This section reports the Young's modulus and volume per atom of 10 crystals of three elements. The values were computed at the PBE level using the unnamed code.

```
crystal	Young's modulus (GPa)	volume per atom (Å³)
K6BiAs (P4/mmm)	16.3	38.0
AuPtSn8 (C222)	56.4	25.6
ZnSiP2 (I-42d)	133.3	19.3
TiVZn6 (P4/mmm)	135.3	14.5
HfVSi2 (Pmmm)	150.1	15.3
Ca2SnO4 (Pbam)	158.9	13.4
AlIn2N3 (Cm)	178.1	14.0
GaInO3 (R3m)	186.4	12.0
MgGa2O4 (R3m)	201.8	10.7
NbW3O8 (P2/m)	347.9	11.4
```

The volume per atom ranges from 10.7 Å³ for MgGa2O4 to 38.0 Å³ for K6BiAs. The volume per atom and the Young's modulus tend to move in opposite directions.

HfVSi2 and TiVZn6 run against this tendency. HfVSi2 has the larger volume per atom (15.3 Å³ against 14.5 Å³), yet its Young's modulus is higher (150.1 GPa against 135.3 GPa). The 4 crystals that contain oxygen have a mean volume per atom of 11.9 Å³. For the others, the mean is 21.1 Å³.

PBE usually gives volumes slightly larger than measured ones. The calculated densities are therefore slightly too low.